The mean nearest-neighbour distance and formation energy of 14 crystals of two elements are listed below. They were computed with VASP 6.6.1, using AM05.

```
crystal  structure  mean nearest-neighbour distance (Å)  formation energy (eV/atom)
ThC12        Fm-3m                               1.5767                      1.7737
V3B2        P4/mbm                               2.0758                     -0.7797
Zr3C          R-3c                               2.2841                     -0.4159
Pd2Si        P-62m                               2.4562                     -0.7851
FeSi3        Fm-3m                               2.4923                      0.0791
ZnCu     CsCl type                               2.5228                     -0.1016
Cu3Au        P-6m2                               2.5503                      0.0731
TiRu     CsCl type                               2.6335                     -0.7259
LiPt7        Fm-3m                               2.7333                     -0.2373
RhBi     NiAs type                               2.7560                     -0.1484
Li7Pb2        Cmmm                               2.8037                     -0.2857
TiAg3     P6_3/mmc                               2.8389                      0.1148
Au3Sb         Pmm2                               2.8774                      0.0626
MgIn2         Cmmm                               3.0246                     -0.0340
```

Of all crystals in the table, ThC12 has the highest formation energy, at 1.7737 eV/atom. The lowest formation energy belongs to Pd2Si, at -0.7851 eV/atom. The formation energy does not follow the mean nearest-neighbour distance in any clear way in this table.